Using PBEsol in GPAW with local orbitals, we calculated the effective electron mass and effective hole mass of 16 crystals that contain sulfur, and the results are collected in the table below.

```
crystal       structure  electron mass (mₑ)  hole mass (mₑ)
Zn2CdHgS4            P1                0.11             0.3
Be3CdSe3S           R3m                0.33             0.5
Co4SbAs3S4           R3                3.74             0.5
NbCu3S4           P-43m                1.18             0.8
Zn5SeS4              Cm                0.15             0.4
Mg3CdSe3S           R3m                0.17             0.4
CoAsS             P2_13                2.33             0.5
ZnCd2SeS2          Imm2                0.10             0.2
Zn3Al3As2PS3         Cm                0.18             0.3
VCu3S4            P-43m                1.58             0.7
TaCu3S4           P-43m                1.14             0.8
Zn2CdSeS2          Imm2                0.12             0.3
CoSbS             P2_13                6.81             0.5
FeSeS            Pmn2_1                1.41             0.8
ZnBeS2            P-4m2                0.37             0.4
Cu8SO3            P-42m                0.76             0.8
```

- For effective electron mass, CoSbS sits at the upper end of the table with 6.81 mₑ and ZnCd2SeS2 at the lower end with 0.10 mₑ.
- Where the effective hole mass is larger, the effective electron mass is usually larger as well.
- The trend is not without exceptions. The effective hole mass of NbCu3S4 is larger than that of CoSbS, 0.8 mₑ compared with 0.5 mₑ, but the effective electron mass of NbCu3S4 is smaller: 1.18 mₑ against 6.81 mₑ.
- A further exception comes from TaCu3S4 and Co4SbAs3S4. The effective hole mass of TaCu3S4 is larger, 0.8 mₑ compared with 0.5 mₑ, but its effective electron mass of 1.14 mₑ is smaller than the 3.74 mₑ found for Co4SbAs3S4.
- If the table is split in two, the 3 crystals that contain cobalt average 4.29 mₑ in effective electron mass, while the remaining ones average 0.58 mₑ.
- Moving one element down its group, the effective electron mass falls at every step: VCu3S4 1.58 mₑ, NbCu3S4 1.18 mₑ, TaCu3S4 1.14 mₑ.